## Crystals that contain indium: mean nearest-neighbour distances

Calculations with PBEsol in VASP give the mean nearest-neighbour distances of the 16 crystals that contain indium shown in the table. The mean atomic mass follows directly from the composition and is not a result of the calculations.

| crystal | mean atomic mass (u) | mean nearest-neighbour distance (Å) |
|---|---|---|
| GaIn2TlTe4 (I222) | 127 | 2.8848 |
| InNiAu (P6_3/mmc) | 123 | 2.6641 |
| In2Ru (Fddd) | 110 | 2.7777 |
| ZnIn (C2/m) | 90 | 2.8430 |
| Nb6AlIn (Pm-3) | 87 | 2.6095 |
| Al2InAs3 (Cmc2_1) | 66 | 2.4838 |
| YIn7N8 (P4/mmm) | 63 | 2.3007 |
| Al2InBSb2P2 (Pmm2) | 61 | 2.3324 |
| InAg5PO6 (P312) | 60 | 1.9853 |
| In2B2SbP3 (Fmm2) | 58 | 2.1684 |
| VMn3In2B4 (Cm) | 49 | 2.0660 |
| YGa4InN6 (Cm) | 47 | 1.9865 |
| Al3InAsP3 (Cm) | 45 | 2.3933 |
| Al2GaInAsN3 (Amm2) | 44 | 2.0103 |
| Sc3InN4 (C2/m) | 38 | 2.2210 |
| Sc2Al4GaInO12 (P1) | 29 | 1.8265 |

Crystals with a larger mean nearest-neighbour distance generally have a higher mean atomic mass. Although the mean nearest-neighbour distance of Sc3InN4 is larger than that of InAg5PO6 (2.2210 Å against 1.9853 Å), its mean atomic mass is lower (38 u against 60 u).